**A comparison of formation energy and mean nearest-neighbour distance among crystals of three elements**

The table below lists the formation energy and mean nearest-neighbour distance of 8 crystals of three elements, calculated with r2SCAN in VASP. Unlike the other columns, the mean atomic mass comes from the formula alone, not from the calculations.

| crystal | formation energy (eV/atom) | mean nearest-neighbour distance (Å) | mean atomic mass (u) |
|---|---|---|---|
| Si2PbC3 (P3m1) | 0.465 | 1.924 | 49.90 |
| Lu3NbO7 (Cmmm) | -3.570 | 2.073 | 66.35 |
| HfNbN2 (Imma) | -1.597 | 2.215 | 74.85 |
| TiAlMo (half-Heusler) | 0.576 | 2.637 | 56.93 |
| NaCoO2 (R-3m) | -1.628 | 2.027 | 28.48 |
| TaWMo4 (Cmme) | -0.048 | 2.724 | 124.77 |
| ZnOsO4 (P2/c) | -1.181 | 1.904 | 53.27 |
| AlGaTe3 (C2/m) | -0.360 | 2.663 | 95.90 |

There is a general trend for the mean nearest-neighbour distance and the mean atomic mass to rise together, although it does not hold for every crystal. The trend has exceptions. NaCoO2 has a larger mean nearest-neighbour distance than ZnOsO4 (2.027 Å against 1.904 Å), yet its mean atomic mass, 28.48 u, is lower than that of ZnOsO4, 53.27 u. ZnOsO4 and TaWMo4 mark the lower and upper limits of the mean nearest-neighbour distance, with 1.904 Å and 2.724 Å respectively.